Results for films with (010) faces that contain sulfur: surface energy and ionisation energy

Calculated surface energy and ionisation energy are given for 13 films with (010) faces that contain sulfur. The calculations used r2SCAN and were run in the unnamed code.

<table>
<tr><th>crystal</th><th>crystal structure</th><th>film</th><th>surface energy (J/m²)</th><th>ionisation energy (eV)</th></tr>
<tr><td>Ag2GeTeS2(010)</td><td>Imm2</td><td>17.8 Å</td><td>0.27</td><td>5.18</td></tr>
<tr><td>BaTiAg2S4(010)</td><td>I222</td><td>3.5 Å</td><td>0.30</td><td>5.95</td></tr>
<tr><td>SrSnS3(010)</td><td>Pnma</td><td>5.8 Å</td><td>0.50</td><td>6.41</td></tr>
<tr><td>YS2(010)</td><td>C2/m</td><td>6.4 Å</td><td>0.81</td><td>4.80</td></tr>
<tr><td>BaSrZn2S2O2(010)</td><td>Amm2</td><td>7.7 Å</td><td>0.79</td><td>4.81</td></tr>
<tr><td>Cu2GeS3(010)</td><td>Imm2</td><td>11.0 Å</td><td>0.38</td><td>4.77</td></tr>
<tr><td>Mg6Se5S(010)</td><td>C2/m</td><td>5.7 Å</td><td>0.92</td><td>4.77</td></tr>
<tr><td>Li3AlGa2Se3S3(010)</td><td>Cm</td><td>16.5 Å</td><td>0.32</td><td>5.70</td></tr>
<tr><td>InAgS2(010)</td><td>Pna2_1</td><td>8.2 Å</td><td>0.42</td><td>6.10</td></tr>
<tr><td>Cd4PbS5(010)</td><td>C2/m</td><td>7.8 Å</td><td>0.56</td><td>5.20</td></tr>
<tr><td>MgHgS2(010)</td><td>Cm</td><td>8.2 Å</td><td>0.44</td><td>6.35</td></tr>
<tr><td>ZnCd2Hg3Te3S3(010)</td><td>Cm</td><td>6.5 Å</td><td>0.26</td><td>5.56</td></tr>
<tr><td>Pb7Se2S5(010)</td><td>C2/m</td><td>8.5 Å</td><td>0.42</td><td>4.57</td></tr>
</table>

Of the crystals listed, SrSnS3(010) has the highest ionisation energy, at 6.41 eV, and Pb7Se2S5(010) the lowest, at 4.57 eV. Within this set, the ionisation energy does not follow the surface energy in any evident way.